## The bulk modulus, longitudinal speed of sound and formation energy of crystals that contain barium

Using SIESTA 5.4.2 and WC, we obtained the bulk modulus, longitudinal speed of sound and formation energy of 15 crystals that contain barium, listed in the table that follows.

| crystal | structure | bulk modulus (GPa) | longitudinal speed of sound (km/s) | formation energy (eV/atom) |
|---|---|---|---|---|
| BaIn3 | Cu3Au type | 33.42 | 3.035 | -0.339 |
| BaAgBi | P6_3/mmc | 41.77 | 3.130 | -0.706 |
| BaAu2Se2 | I4/mmm | 67.70 | 3.115 | -0.739 |
| BaCu2Se2 | I4/mmm | 63.97 | 3.763 | -0.921 |
| BaAg2Se2 | I4/mmm | 58.10 | 3.578 | -0.961 |
| BaAu2O2 | I4_1/amd | 75.40 | 3.145 | -1.194 |
| BaLi2Se2 | I4/mmm | 42.11 | 4.108 | -1.680 |
| BaLi2O2 | I4_1/amd | 65.20 | 5.228 | -2.089 |
| Ba2BiSbCl2O4 | Amm2 | 47.00 | 3.620 | -2.175 |
| Ba2ZrPbO6 | P4/mmm | 137.85 | 5.857 | -2.669 |
| BaPbF6 | R-3m | 55.32 | 3.726 | -2.766 |
| BaTi2SnO6 | Amm2 | 93.66 | 5.478 | -2.886 |
| BaTiO3 | cubic perovskite | 174.23 | 7.317 | -3.386 |
| BaZrO3 | cubic perovskite | 160.32 | 6.870 | -3.536 |
| BaSrHf2O6 | Fm-3m | 175.84 | 6.361 | -3.581 |

The longitudinal speed of sound is highest for BaTiO3 (7.317 km/s) and lowest for BaIn3 (3.035 km/s). Broadly, where the formation energy is higher, the longitudinal speed of sound is lower.

One departure concerns BaLi2O2 and BaPbF6. With -2.089 eV/atom, BaLi2O2 has a higher formation energy than BaPbF6 with -2.766 eV/atom, but its longitudinal speed of sound is higher: 5.228 km/s compared with 3.726 km/s. For BaCu2Se2 3.763 km/s, BaAg2Se2 3.578 km/s, BaAu2Se2 3.115 km/s, which differ only in one element taken further down the same group, each step brings a decrease in the longitudinal speed of sound.